For 12 crystals that contain cadmium, we worked out the effective electron mass, band gap and effective hole mass. The method was vdW-DF-C09, and the program was SIESTA 5.4.2. The table shows the values. The mean atomic mass is fixed by the formula. The calculations do not change it.

```json
[
  {"crystal": "Cd4HgS5", "structure": "Cm", "electron mass (mₑ)": 0.09, "band gap (eV)": 0.82, "mean atomic mass (u)": 81.1, "hole mass (mₑ)": 0.23},
  {"crystal": "MgZnCd2S4", "structure": "Cm", "electron mass (mₑ)": 0.17, "band gap (eV)": 1.72, "mean atomic mass (u)": 55.3, "hole mass (mₑ)": 0.41},
  {"crystal": "MgZn2CdO4", "structure": "Pm", "electron mass (mₑ)": 0.18, "band gap (eV)": 0.86, "mean atomic mass (u)": 41.4, "hole mass (mₑ)": 0.52},
  {"crystal": "CdS", "structure": "P6_3mc", "electron mass (mₑ)": 0.12, "band gap (eV)": 1.19, "mean atomic mass (u)": 72.2, "hole mass (mₑ)": 0.31},
  {"crystal": "HfCdMoO6", "structure": "P312", "electron mass (mₑ)": 1.27, "band gap (eV)": 2.03, "mean atomic mass (u)": 53.6, "hole mass (mₑ)": 1.14},
  {"crystal": "Mg2Zn2CdSe5", "structure": "Imm2", "electron mass (mₑ)": 0.13, "band gap (eV)": 1.51, "mean atomic mass (u)": 68.7, "hole mass (mₑ)": 0.39},
  {"crystal": "Cd4HgTe5", "structure": "Cm", "electron mass (mₑ)": 0.04, "band gap (eV)": 0.47, "mean atomic mass (u)": 128.8, "hole mass (mₑ)": 0.11},
  {"crystal": "MgZnCd2Se4", "structure": "Cm", "electron mass (mₑ)": 0.10, "band gap (eV)": 1.11, "mean atomic mass (u)": 78.8, "hole mass (mₑ)": 0.27},
  {"crystal": "MgZnCd2Te4", "structure": "Cm", "electron mass (mₑ)": 0.09, "band gap (eV)": 1.15, "mean atomic mass (u)": 103.1, "hole mass (mₑ)": 0.22},
  {"crystal": "CdZnS2", "structure": "P3m1", "electron mass (mₑ)": 0.14, "band gap (eV)": 1.35, "mean atomic mass (u)": 60.5, "hole mass (mₑ)": 0.46},
  {"crystal": "Cd5SeS4", "structure": "R3m", "electron mass (mₑ)": 0.10, "band gap (eV)": 0.78, "mean atomic mass (u)": 76.9, "hole mass (mₑ)": 0.32},
  {"crystal": "CdF2", "structure": "fluorite", "electron mass (mₑ)": 0.36, "band gap (eV)": 2.89, "mean atomic mass (u)": 50.1, "hole mass (mₑ)": 2.71}
]
```

There is a trend in the table. Crystals with a larger effective hole mass tend to have a larger effective electron mass. The trend does not hold for CdZnS2 and MgZnCd2S4. CdZnS2 has an effective hole mass of 0.46 mₑ and MgZnCd2S4 one of 0.41 mₑ. Still, the effective electron mass of CdZnS2 is smaller: 0.14 mₑ against 0.17 mₑ. In the series MgZnCd2S4 0.41 mₑ, MgZnCd2Se4 0.27 mₑ, MgZnCd2Te4 0.22 mₑ, one element moves down its group. The effective hole mass goes down every time. In the table, the effective hole mass ranges from 0.11 mₑ for Cd4HgTe5 to 2.71 mₑ for CdF2. So CdF2 has the largest effective hole mass and Cd4HgTe5 the smallest effective hole mass.

These calculations do not show whether all of these crystals can be made. Some of them exist only on paper.